# Results for crystals that contain iodine: effective electron mass and minimum direct gap

The table below gives the effective electron mass and minimum direct gap of 6 crystals that contain iodine, as calculated with PBE in PySCF 2.15.1. Structural relaxation had been carried out beforehand with PBEsol. Unlike the other columns, the mean atomic mass follows from the formula and not from the calculations.

| crystal | structure | electron mass (mₑ) | mean atomic mass (u) | minimum direct gap (eV) |
|---|---|---|---|---|
| RbPbI2Br | P4/mmm | 0.128 | 125.3 | 1.0 |
| CaI2 | Pnnm | 0.619 | 98.0 | 3.4 |
| Cs2GePbI6 | Fm-3m | 0.108 | 130.7 | 0.7 |
| Cs2BaSnI6 | P4/m | 0.229 | 128.3 | 1.5 |
| CsPbIBrCl | Pmmm | 0.163 | 116.5 | 1.3 |
| Cs3I2Br | I4/mmm | 0.371 | 122.1 | 4.0 |

The minimum direct gap ranges from 0.7 eV for Cs2GePbI6 to 4.0 eV for Cs3I2Br. A tendency can be seen for the effective electron mass to be larger where the minimum direct gap is larger. This does not hold for Cs3I2Br and CaI2. The minimum direct gap of Cs3I2Br is larger (4.0 eV against 3.4 eV), but its effective electron mass is smaller, at 0.371 mₑ against 0.619 mₑ. For the 3 crystals that contain lead, the mean minimum direct gap is 1.0 eV. For the remaining ones, it is 3.0 eV.